# Calculated mean nearest-neighbour distance and formation energy for crystals of space group R3m

Here we compare 13 crystals of space group R3m. We calculate their mean nearest-neighbour distance and formation energy with PBE, using VASP 6.6.1. The formula fixes the mean atomic mass, so no calculation enters it.

<table>
<tr><th>crystal</th><th>mean atomic mass (u)</th><th>mean nearest-neighbour distance (Å)</th><th>formation energy (eV/atom)</th></tr>
<tr><td>Re3MoTe4S4</td><td>108</td><td>2.5075</td><td>−0.4340</td></tr>
<tr><td>Zr3Hf2Pb5O15</td><td>76</td><td>2.1259</td><td>−2.5391</td></tr>
<tr><td>Ge4SnTe4S</td><td>95</td><td>2.8271</td><td>−0.1509</td></tr>
<tr><td>AlB4P5</td><td>23</td><td>2.0033</td><td>−0.2881</td></tr>
<tr><td>GaSbAs2</td><td>85</td><td>2.5691</td><td>−0.0012</td></tr>
<tr><td>Ti2AlPd2P</td><td>61</td><td>2.5400</td><td>−0.6083</td></tr>
<tr><td>In5As2P2N</td><td>80</td><td>2.4861</td><td>−0.0451</td></tr>
<tr><td>LiYNCl</td><td>36</td><td>2.4212</td><td>−1.5732</td></tr>
<tr><td>ZrZnSb2</td><td>100</td><td>2.7354</td><td>0.0317</td></tr>
<tr><td>Ti4AlCN4</td><td>29</td><td>2.1109</td><td>−1.3805</td></tr>
<tr><td>Y3ZnTlAs3P</td><td>88</td><td>2.6789</td><td>−0.7833</td></tr>
<tr><td>Cr3PO7</td><td>27</td><td>1.7331</td><td>−1.9178</td></tr>
<tr><td>Hg4Te3Se</td><td>158</td><td>2.8176</td><td>−0.1635</td></tr>
</table>

On the whole, the crystals with the larger mean nearest-neighbour distance also have the higher mean atomic mass. The tendency fails for Y3ZnTlAs3P against Re3MoTe4S4: the mean nearest-neighbour distance of Y3ZnTlAs3P is larger (2.6789 Å versus 2.5075 Å), and still its mean atomic mass is lower (88 u versus 108 u).

We find a further counterexample in Ti2AlPd2P and In5As2P2N. The mean nearest-neighbour distance of Ti2AlPd2P is larger (2.5400 Å compared with 2.4861 Å), but the mean atomic mass of Ti2AlPd2P is lower than that of In5As2P2N, at 61 u against 80 u. The mean nearest-neighbour distance ranges from 1.7331 Å for Cr3PO7 to 2.8271 Å for Ge4SnTe4S. The mean nearest-neighbour distance hardly separates Ge4SnTe4S (2.8271 Å) from Hg4Te3Se (2.8176 Å), but the mean atomic mass does, with 95 u against 158 u. These calculations do not show which of the crystals can actually be made, and some are known only on paper.